**Crystals that contain phosphorus: bulk modulus, Young's modulus and volume per atom**

Listed below are bulk modulus, Young's modulus and volume per atom of 13 crystals that contain phosphorus. Every value was calculated with PET-OMat-S using UPET 0.3.1.

| crystal | structure | bulk modulus (GPa) | Young's modulus (GPa) | volume per atom (Å³) |
|---|---|---|---|---|
| GaB3P4 | Amm2 | 124.6 | 225 | 13.891 |
| Pt2Bi3P | P2_1 | 89.0 | 70 | 23.802 |
| Sr2PCl | R-3m | 29.5 | 44 | 30.595 |
| In6SbAsP2N2 | P3m1 | 57.7 | 61 | 24.641 |
| MgVP2 | P6_3/mmc | 97.0 | 108 | 16.108 |
| Al5As4P | Imm2 | 70.2 | 103 | 22.976 |
| Ga3In2As4P | R3m | 55.2 | 79 | 25.547 |
| TaWMoP3 | Amm2 | 209.0 | 322 | 15.016 |
| Sr2CdP2 | Ibam | 45.8 | 56 | 27.680 |
| Mg2Si2AsP3 | C2 | 67.1 | 81 | 21.870 |
| Ga4InSb3P2 | R3m | 50.6 | 75 | 27.396 |
| Al6Sb5P | Pm | 52.2 | 75 | 28.459 |
| Al8SbP7 | Cm | 75.4 | 106 | 21.859 |

Sr2PCl shows the largest volume per atom here (30.595 Å³), GaB3P4 the smallest (13.891 Å³). In most cases, the volume per atom is smaller where the bulk modulus is higher. Pt2Bi3P runs against this: its bulk modulus is higher than that of Mg2Si2AsP3 (89.0 GPa against 67.1 GPa), yet its volume per atom, 23.802 Å³, is larger than the 21.870 Å³ of Mg2Si2AsP3.